The table lists 7 crystals that contain lanthanum. For each one it gives the mean nearest-neighbour distance, degree of spin polarisation near the Fermi level and net spin moment per atom. All values were calculated with PBE in GPAW 26.7.0.

```
crystal	structure	mean nearest-neighbour distance (Å)	degree of spin polarisation (%)	net moment per atom (μB)
La2MnFeO6	Fm-3m	2.090	99	0.700
La2TiFeO6	Fm-3m	2.123	100	0.400
LaTiO3	P3m1	2.171	97	0.200
La2AlFeS6	P4/mmm	2.502	53	0.284
LaCeTeO2	I4mm	2.603	100	0.200
LaCrGe3	P6_3/mmc	2.633	48	0.260
La2Al3Fe	R-3m	2.965	28	0.367
```

- Compare the mean nearest-neighbour distance and degree of spin polarisation near the Fermi level columns. Mostly, where the mean nearest-neighbour distance is larger, the degree of spin polarisation near the Fermi level is lower.
- Compare LaCeTeO2 (mean nearest-neighbour distance 2.603 Å, degree of spin polarisation near the Fermi level 100 %) with LaTiO3 (mean nearest-neighbour distance 2.171 Å, degree of spin polarisation near the Fermi level 97 %). LaCeTeO2 has the larger mean nearest-neighbour distance, yet the higher degree of spin polarisation near the Fermi level.
- LaCeTeO2 and LaCrGe3 have almost the same mean nearest-neighbour distance, 2.603 Å and 2.633 Å. Their degree of spin polarisation near the Fermi level differs clearly: 100 % for LaCeTeO2, 48 % for LaCrGe3.